For 8 sheets that contain tellurium, the electron affinity, ionisation energy, mean nearest-neighbour distance and band gap listed here come from calculations with revPBE, carried out in GPAW 26.7.0.

```
crystal   electron affinity (eV)  ionisation energy (eV)  mean nearest-neighbour distance (Å)  band gap (eV)
MoTe2                        3.8                    4.80                               2.7409          1.033
WMoTe4                       3.7                    4.70                               2.7423          1.024
WTe2                         3.6                    4.60                               2.7461          1.024
Sc2Te2Se                     4.8                    5.30                               2.8589          0.518
SnTe                         3.3                    4.15                               2.9394          0.860
Sb2Te3                       4.3                    4.98                               3.0659          0.650
Bi2Te2Se                     4.6                    5.44                               3.0923          0.886
Bi2Te3                       4.5                    5.40                               3.1380          0.926
```

Of all the crystals listed, Sc2Te2Se has the largest electron affinity, namely 4.8 eV, and SnTe the smallest, namely 3.3 eV. There is a general trend linking the two properties. Crystals whose electron affinity is larger mostly have an ionisation energy that is higher too. Sc2Te2Se and Bi2Te2Se go against the tendency: Sc2Te2Se has the larger electron affinity of the two (4.8 eV against 4.6 eV), while its ionisation energy is lower (5.30 eV against 5.44 eV).